Table of maximum zone-centre phonon frequency without LO shift, longitudinal speed of sound and Young's modulus for crystals that contain gallium

The table below lists the maximum zone-centre phonon frequency without LO shift, longitudinal speed of sound and Young's modulus of 12 crystals that contain gallium. All values were calculated with PBE in SIESTA.

```
crystal	structure	max. phonon at Γ, no LO shift (cm⁻¹)	longitudinal speed of sound (km/s)	Young's modulus (GPa)
GaCuO2	P6_3/mmc	723	6.1	143.2
YGaO3	P3m1	662	5.2	114.0
ScGaO3	R32	622	7.6	203.6
CsGaF4	I-4m2	579	2.5	14.7
GaTlF4	I-4m2	565	2.3	14.3
AlGa2SbP2	P3m1	414	5.3	91.2
GaIn2P3	Cc	343	5.0	88.3
Li2LaGa	Heusler	323	3.9	56.9
Ga3InSb2As2	Amm2	222	4.1	72.7
GaN	rock salt	222	7.4	343.7
GaIn2Sb3	Cc	197	3.6	54.1
GaInSb2	R-3m	115	3.2	36.9
```

Of the crystals listed, GaN has the highest Young's modulus, at 343.7 GPa, and GaTlF4 has the lowest Young's modulus, at 14.3 GPa. As a rule, crystals with a higher Young's modulus also have a higher longitudinal speed of sound, though the tendency is not strict. Compare YGaO3 with AlGa2SbP2: the Young's modulus of YGaO3 is higher (114.0 GPa against 91.2 GPa), while its longitudinal speed of sound is lower (5.2 km/s against 5.3 km/s). This runs against the tendency.